Calculations with PBEsol, run in CP2K, gave the densities of states near the Fermi level of 11 crystals that contain silver, which are listed in the table. The mean atomic mass was derived from the formula of each crystal rather than calculated.

| crystal | structure | DOS within 0.2 eV of the Fermi level (states/eV per atom) | mean atomic mass (u) |
|---|---|---|---|
| NiCuAgSn | Pmn2_1 | 0.454 | 87.2 |
| BaAg2As2 | I4/mmm | 0.414 | 100.6 |
| Ag3Au | P6_3/mmc | 0.306 | 130.1 |
| AgAu2Sn | F-43m | 0.264 | 155.1 |
| Cd2AgSn | F-43m | 0.497 | 112.8 |
| TlAgS2 | I-4m2 | 0.714 | 94.1 |
| AgAuPb2 | Heusler | 0.391 | 179.8 |
| NiCuAgSn | R3m | 0.415 | 87.2 |
| Ag3Au | Cu3Au type | 0.301 | 130.1 |
| MnAg2GeTe4 | I-42m | 0.382 | 106.7 |
| Ti2Ag | I4/mmm | 0.722 | 67.9 |

- Of the crystals in the table, Ti2Ag had the highest density of states near the Fermi level, at 0.722 states/eV per atom, and AgAu2Sn the lowest density of states near the Fermi level, at 0.264 states/eV per atom.
- Across the table, the density of states near the Fermi level was generally lower for crystals whose mean atomic mass was higher.
- Comparing AgAuPb2 with Ag3Au (Cu3Au type) went against the tendency: the mean atomic mass of AgAuPb2 was higher (179.8 u against 130.1 u), yet its density of states near the Fermi level was higher (0.391 states/eV per atom against 0.301 states/eV per atom).
- We compared the 4 crystals that contain gold with the rest: their mean density of states near the Fermi level was 0.316 states/eV per atom, compared with 0.514 states/eV per atom for the others.